This entry holds the minimum direct gap, volume per atom and formation energy of 6 crystals of space group Imm2, as calculated with HSE06 in the unnamed code.

```
crystal,minimum direct gap (eV),volume per atom (Å³),formation energy (eV/atom)
SrHf2PbO6,4.859,13.8,-3.008
ScGa2InSe6,0.239,25.2,-0.833
ScGa2InO6,4.161,11.3,-2.307
BaHf2PbO6,5.119,14.5,-3.010
ScGa2InS6,1.100,21.6,-0.971
LaSc3InN5,1.063,13.1,-1.348
```

There is a tendency for the minimum direct gap to go down as the formation energy goes up, with some exceptions. Compare ScGa2InS6 and LaSc3InN5: formation energy −0.971 eV/atom and −1.348 eV/atom, minimum direct gap 1.100 eV and 1.063 eV. Here the crystal with the higher formation energy has the larger minimum direct gap, against the trend. The highest formation energy in the table belongs to ScGa2InSe6 (−0.833 eV/atom), the lowest to BaHf2PbO6 (−3.010 eV/atom).